Fermi velocity and density of states near the Fermi level of crystals that contain niobium: calculated values

The table below lists the Fermi velocity and density of states near the Fermi level of 9 crystals that contain niobium, as they were calculated with revPBE in Elk. The crystal structures had been relaxed beforehand with PBEsol. Unlike the other columns, the mean atomic mass was not calculated but taken from the chemical formula.

| crystal | structure | mean Fermi velocity (×10⁵ m/s) | DOS within 0.2 eV of the Fermi level (states/eV per atom) | mean atomic mass (u) |
|---|---|---|---|---|
| TiNbPC | P4/mmm | 5.96 | 0.49 | 45.94 |
| NbC | zinc blende | 5.42 | 0.49 | 52.46 |
| NbN | zinc blende | 3.80 | 0.67 | 53.46 |
| NbN | NiAs type | 4.73 | 0.20 | 53.46 |
| TiNbAsC | P4/mmm | 5.47 | 0.54 | 56.93 |
| Nb2CuRu | P4/mmm | 3.32 | 0.80 | 87.61 |
| NbWC | P3m1 | 6.34 | 0.36 | 96.25 |
| NbRu | Cmmm | 4.52 | 1.21 | 96.99 |
| NbRu | P4/mmm | 4.67 | 1.16 | 96.99 |

The density of states near the Fermi level and the Fermi velocity largely ran against each other: a higher density of states near the Fermi level usually came with a lower Fermi velocity. One exception was TiNbPC: its density of states near the Fermi level was higher than that of NbN (NiAs type) (0.49 states/eV per atom against 0.20 states/eV per atom), yet its Fermi velocity, 5.96 ×10⁵ m/s, was higher than the 4.73 ×10⁵ m/s of NbN (NiAs type). The density of states near the Fermi level ranged from 0.20 states/eV per atom for NbN (NiAs type) to 1.21 states/eV per atom for NbRu (Cmmm). Averaged over the 3 crystals that contain ruthenium, the density of states near the Fermi level came to 1.06 states/eV per atom, against 0.46 states/eV per atom for the remaining crystals.